### The mean nearest-neighbour distance, density and formation energy of crystals of three elements from calculation

For 18 crystals of three elements, the mean nearest-neighbour distance, density and formation energy were computed with SevenNet using SevenNet-l3i5. The values are collected in the table below.

| crystal | structure | mean nearest-neighbour distance (Å) | density (g/cm³) | formation energy (eV/atom) |
|---|---|---|---|---|
| EuMg2Bi2 | P-3m1 | 3.0508 | 6.4 | -0.558 |
| Zr3HfSe8 | P1 | 2.7149 | 6.4 | -1.222 |
| K3SbS4 | I-43m | 2.6922 | 2.5 | -0.908 |
| Y3GaC | Pm-3m | 2.6375 | 5.0 | -0.515 |
| LaSc2S3 | Immm | 2.6300 | 4.4 | -1.946 |
| GaAl3As4 | Cm | 2.4795 | 4.0 | -0.457 |
| HfNi2Si2 | I4/mmm | 2.3918 | 8.6 | -0.767 |
| La2AuO4 | I4/mmm | 2.2854 | 8.1 | -2.470 |
| Ba3In2O6 | I4/mmm | 2.2835 | 6.1 | -2.145 |
| SrSnO3 | I4/mcm | 2.1888 | 6.1 | -2.209 |
| Hf4Ti4C5 | C2/m | 2.1775 | 8.8 | -0.771 |
| Ti2CN | C2/m | 2.1376 | 5.1 | -1.371 |
| Al10Ga2C3 | C2 | 2.0869 | 2.5 | 0.265 |
| MgZnF4 | P-42_1m | 2.0233 | 3.9 | -2.964 |
| AlIn2N3 | R3 | 2.0117 | 5.9 | -0.381 |
| TiW2B6 | R-3m | 1.9418 | 10.0 | -0.479 |
| LiZnB2 | P-6m2 | 1.9057 | 3.8 | 0.074 |
| ZnSiO3 | Pbcm | 1.7016 | 3.3 | -2.239 |

The mean nearest-neighbour distance ranges from 1.7016 Å for ZnSiO3 to 3.0508 Å for EuMg2Bi2. Across these crystals, density and mean nearest-neighbour distance appear to vary independently of one another. Between Hf4Ti4C5 and Ti2CN, the mean nearest-neighbour distance hardly differs (2.1775 Å compared with 2.1376 Å), while the density differs markedly (8.8 g/cm³ compared with 5.1 g/cm³).